How films with (100) faces compare: minimum direct gap and electron affinity

Here are 18 films with (100) faces with their minimum direct gap and electron affinity. None of these numbers were measured. They come from LDA calculations run in SIESTA. These calculations start from structures that were already relaxed with PBE.

| crystal | crystal structure | film | minimum direct gap (eV) | electron affinity (eV) |
|---|---|---|---|---|
| In5Sb2As3(100) | Imm2 | 9.0 Å | 0.7 | 4.17 |
| Zn5TeSe4(100) | I-4m2 | 6.2 Å | 1.7 | 3.80 |
| MgGeN2(100) | Pna2_1 | 13.9 Å | 1.3 | 3.65 |
| ZrO2(100) | Pca2_1 | 5.3 Å | 3.6 | 3.88 |
| Zn4CdSe5(100) | I-4m2 | 4.1 Å | 2.3 | 3.54 |
| Y2ScInN4(100) | I4/mmm | 4.8 Å | 0.5 | 2.96 |
| HfWO4(100) | Pmn2_1 | 6.1 Å | 0.3 | 3.64 |
| Zn4CdS5(100) | I-4m2 | 7.8 Å | 2.2 | 4.03 |
| Li3PS4(100) | I-42m | 5.6 Å | 2.5 | 3.07 |
| ZnHg2Te2Se(100) | I-4m2 | 9.0 Å | 0.8 | 4.53 |
| MgCd3HgTe5(100) | Imm2 | 4.7 Å | 1.9 | 3.66 |
| Al5AsP4(100) | I-4 | 17.6 Å | 1.0 | 4.61 |
| Al2GaAs3(100) | Imm2 | 8.1 Å | 1.4 | 4.19 |
| CdSiO3(100) | C2/m | 13.5 Å | 2.0 | 5.42 |
| SnO2(100) | P4_2/nmc | 7.2 Å | 0.4 | 6.80 |
| Mg3PN(100) | Pnma | 11.8 Å | 1.3 | 2.01 |
| AlGaO3(100) | C2/m | 17.7 Å | 2.9 | 4.36 |
| YClO(100) | P4/nmm | 3.9 Å | 5.1 | 2.34 |

- In this set, the minimum direct gap does not track the electron affinity. The two seem unrelated.
- SnO2(100) has the largest electron affinity in the table, at 6.80 eV. Mg3PN(100) has the smallest, at 2.01 eV.
- Split the table in two. The 3 crystals that contain nitrogen average 2.87 eV in electron affinity, the rest 4.14 eV.